### Crystals that contain manganese: Poisson's ratio, elastic constant C13, formation energy and Young's modulus

Here are 10 crystals that contain manganese with their Poisson's ratio, elastic constant C13, formation energy and Young's modulus. These values come from SevenNet-l3i5 calculations run in SevenNet.

| crystal | structure | Poisson's ratio | C13 (GPa) | formation energy (eV/atom) | Young's modulus (GPa) |
|---|---|---|---|---|---|
| MnPtGe | P6_3/mmc | 0.439 | 78.8 | -0.34 | 39.27 |
| Ti2MnRu | P4/mmm | 0.416 | 147.2 | -0.56 | 89.28 |
| MnPt | P4/mmm | 0.383 | 198.5 | -0.39 | 138.30 |
| VMnN2 | R-3m | 0.363 | 235.0 | -0.69 | 247.07 |
| Mn2CoPt | P4/mmm | 0.336 | 159.5 | -0.22 | 175.20 |
| Mn2CoPd | P4/mmm | 0.332 | 144.5 | -0.16 | 164.35 |
| MnFeCo3Ni3 | P-4m2 | 0.307 | 164.1 | -0.04 | 227.36 |
| MnFeNi | P3m1 | 0.270 | 103.2 | -0.01 | 287.17 |
| MnCo4Ni3 | P-4m2 | 0.268 | 126.0 | 0.00 | 225.97 |
| MnFeCo3Ni3 | P4mm | 0.245 | 102.5 | -0.01 | 199.62 |

If you sort by Young's modulus, MnFeNi comes out on top with 287.17 GPa and MnPtGe at the bottom with 39.27 GPa. As a rough rule, crystals with a higher Young's modulus here tend to have a lower Poisson's ratio, though not in every case. Compare VMnN2 with MnFeCo3Ni3 (P4mm). Although VMnN2 has the higher Young's modulus, 247.07 GPa against 199.62 GPa, its Poisson's ratio of 0.363 is higher than that of MnFeCo3Ni3 (P4mm), 0.245. The mean Young's modulus is 235.03 GPa for the 4 crystals that contain nickel and 142.25 GPa for all the others.